### Results for crystals of four elements: elastic constant C13, longitudinal speed of sound, maximum zone-centre phonon frequency without LO shift and transverse speed of sound

This table gives calculated values, not measured ones: the elastic constant C13, longitudinal speed of sound, maximum zone-centre phonon frequency without LO shift and transverse speed of sound of 10 crystals of four elements, obtained with PET-OMat-S in UPET.

```json
[
  {"crystal": "MnFeNi9Pd", "structure": "P4mm", "C13 (GPa)": 145.2, "longitudinal speed of sound (km/s)": 5.7, "max. phonon at Γ, no LO shift (cm⁻¹)": 280.4, "transverse speed of sound (km/s)": 3.105},
  {"crystal": "Ta2Nb2WGe5", "structure": "R-3m", "C13 (GPa)": 142.6, "longitudinal speed of sound (km/s)": 4.3, "max. phonon at Γ, no LO shift (cm⁻¹)": 247.7, "transverse speed of sound (km/s)": 1.804},
  {"crystal": "LaYGa4Rh6", "structure": "P6/mmm", "C13 (GPa)": 99.1, "longitudinal speed of sound (km/s)": 5.2, "max. phonon at Γ, no LO shift (cm⁻¹)": 312.9, "transverse speed of sound (km/s)": 2.865},
  {"crystal": "Ta2CoCuSn2", "structure": "P3m1", "C13 (GPa)": 98.3, "longitudinal speed of sound (km/s)": 4.1, "max. phonon at Γ, no LO shift (cm⁻¹)": 223.1, "transverse speed of sound (km/s)": 2.091},
  {"crystal": "Hf6VSiC4", "structure": "P-6m2", "C13 (GPa)": 93.3, "longitudinal speed of sound (km/s)": 5.2, "max. phonon at Γ, no LO shift (cm⁻¹)": 652.2, "transverse speed of sound (km/s)": 3.049},
  {"crystal": "InAu2SnSb", "structure": "P3m1", "C13 (GPa)": 52.4, "longitudinal speed of sound (km/s)": 2.5, "max. phonon at Γ, no LO shift (cm⁻¹)": 129.0, "transverse speed of sound (km/s)": 0.605},
  {"crystal": "Ce2GaSb4As", "structure": "I4mm", "C13 (GPa)": 43.0, "longitudinal speed of sound (km/s)": 3.4, "max. phonon at Γ, no LO shift (cm⁻¹)": 150.9, "transverse speed of sound (km/s)": 1.676},
  {"crystal": "AlGa3InP5", "structure": "R3m", "C13 (GPa)": 35.7, "longitudinal speed of sound (km/s)": 5.8, "max. phonon at Γ, no LO shift (cm⁻¹)": 441.5, "transverse speed of sound (km/s)": 3.372},
  {"crystal": "HfCdSeO2", "structure": "P4/mmm", "C13 (GPa)": 21.8, "longitudinal speed of sound (km/s)": 4.8, "max. phonon at Γ, no LO shift (cm⁻¹)": 531.6, "transverse speed of sound (km/s)": 2.616},
  {"crystal": "KNaLi2Se2", "structure": "P4mm", "C13 (GPa)": 17.6, "longitudinal speed of sound (km/s)": 3.8, "max. phonon at Γ, no LO shift (cm⁻¹)": 372.4, "transverse speed of sound (km/s)": 2.165}
]
```

Hf6VSiC4 has the highest maximum zone-centre phonon frequency without LO shift in the table, at 652.2 cm⁻¹, and InAu2SnSb the lowest, at 129.0 cm⁻¹. A higher transverse speed of sound tends to go with a higher maximum zone-centre phonon frequency without LO shift in this table. MnFeNi9Pd departs from this tendency: its transverse speed of sound is higher than that of HfCdSeO2 (3.105 km/s against 2.616 km/s), yet its maximum zone-centre phonon frequency without LO shift is lower (280.4 cm⁻¹ against 531.6 cm⁻¹). A close match in transverse speed of sound (3.105 km/s for MnFeNi9Pd, 3.049 km/s for Hf6VSiC4) comes with a clear difference in maximum zone-centre phonon frequency without LO shift (280.4 cm⁻¹ for MnFeNi9Pd, 652.2 cm⁻¹ for Hf6VSiC4).

Whether each of these crystals can actually be made lies outside what such calculations show, and some exist only on paper.